### Computed values of minimum direct gaps for crystals that contain tin

The 15 crystals that contain tin in the table below are compared by their minimum direct gaps, which were computed with GPAW at the HSE06@PBE level. Before these calculations, the structures of the crystals had been relaxed with a different method, r2SCAN. The mean atomic mass in the table is not a result of the calculations, since it follows directly from the chemical formula.

```
crystal      structure  mean atomic mass (u)  minimum direct gap (eV)
Si3Sn2O10         Imm2                  32.1                     5.10
Ge3SnO7             C2                  40.8                     3.27
ZrGeSn2O8         Cmm2                  44.1                     3.65
KYSn2O6         P4/mmm                  46.1                     4.08
Sr2ZrSnO6         I4/m                  48.1                     6.05
SnP2H5CI3         Amm2                  48.2                     1.93
SnTe2O6           Pa-3                  52.2                     5.32
CdSnO3             R-3                  55.8                     2.76
ZrHfSn2O6         P4mm                  60.3                     2.97
Ba3HfSn2O9      P4/mmm                  64.8                     3.45
Cs2SnCl6         Fm-3m                  66.4                     4.04
Sn2SeS3           R-3m                  68.8                     1.52
SiSn        I2_12_12_1                  73.4                     0.74
Ge2SnSe3            Cm                  83.5                     0.48
KLiSn4I10         I422                 111.9                     2.14
```

In most cases, the crystals with a larger minimum direct gap are the ones whose mean atomic mass is lower, so the two properties tend to change in opposite directions. Not all crystals fit this pattern, as the case of SnTe2O6 and Ge3SnO7 shows: the minimum direct gap of SnTe2O6 is larger (5.32 eV against 3.27 eV), while its mean atomic mass is higher (52.2 u against 40.8 u). At 6.05 eV, the minimum direct gap of Sr2ZrSnO6 is the largest in the table, whereas Ge2SnSe3 has the smallest minimum direct gap, with 0.48 eV.